The table lists change in volume per atom and distance to the site's neighbours for 11 point defects in crystals that contain aluminium. All values were calculated with PBE in the unnamed code.

| crystal | crystal structure | defect | change in volume (%) | mean distance to neighbours (Å) |
|---|---|---|---|---|
| Y2ScAlN4 | R3m | 8.33% Ti | -1.99 | 2.210 |
| Al7As5P2 | R3m | S-doped, cell of 42 atoms | -0.55 | 2.458 |
| TiTaAl4 | Amm2 | Ge-doped, cell of 36 atoms | -0.02 | 2.862 |
| AlPt | P2_13 | Zn-doped, cell of 32 atoms | 0.14 | 2.673 |
| Al2AsP | Cm | Ge-doped, cell of 48 atoms | 0.23 | 2.474 |
| AlGaAsP | I2_12_12_1 | Ge-doped, cell of 32 atoms | 0.26 | 2.480 |
| AlGa3In2As6 | P3m1 | Ge-doped, cell of 48 atoms | 0.46 | 2.569 |
| K2Al2Sb2O7 | P-3m1 | Sn-doped, cell of 26 atoms | 1.11 | 1.981 |
| GaAlAs2 | R3m | Cd-doped, cell of 28 atoms | 1.49 | 2.620 |
| Al3FeCo4 | Im-3m | Mo-doped, cell of 32 atoms | 1.59 | 2.489 |
| Zn2Al3InO8 | Cm | Au-doped, cell of 28 atoms | 2.03 | 2.222 |

Distance to the site's neighbours and change in volume per atom do not follow each other in any clear way in this set.